### Crystals that contain potassium: effective electron masses

Calculations with rSCAN in Quantum ESPRESSO give the effective electron masses of the 10 crystals that contain potassium shown in the table. The crystal structures were relaxed beforehand with r2SCAN. The mean atomic mass column is derived from the formula of each crystal, not calculated.

| crystal | structure | electron mass (mₑ) | mean atomic mass (u) |
|---|---|---|---|
| CsKPtC2 | P2/m | 0.249 | 78 |
| KBr | rock salt | 0.379 | 60 |
| K2PtC2 | P-3m1 | 0.249 | 59 |
| KAgCl2 | P-3m1 | 0.386 | 54 |
| KTaO3 | R-3 | 2.446 | 54 |
| KTaO3 | cubic perovskite | 0.402 | 54 |
| KNaTa2O6 | R3 | 3.348 | 52 |
| KNbO3 | R3m | 0.775 | 36 |
| KZnF3 | cubic perovskite | 0.460 | 32 |
| KF | rock salt | 0.542 | 29 |

Averaged over the 3 crystals that contain tantalum, the effective electron mass is 2.065 mₑ, compared with 0.434 mₑ for the remaining crystals. In general, the larger the effective electron mass, the lower the mean atomic mass, although the trend is not strict. Compare KTaO3 (R-3) and KZnF3: the effective electron mass is 2.446 mₑ for KTaO3 (R-3) and 0.460 mₑ for KZnF3, so KTaO3 (R-3) has the larger effective electron mass. Its mean atomic mass, however, is higher: 54 u against 32 u.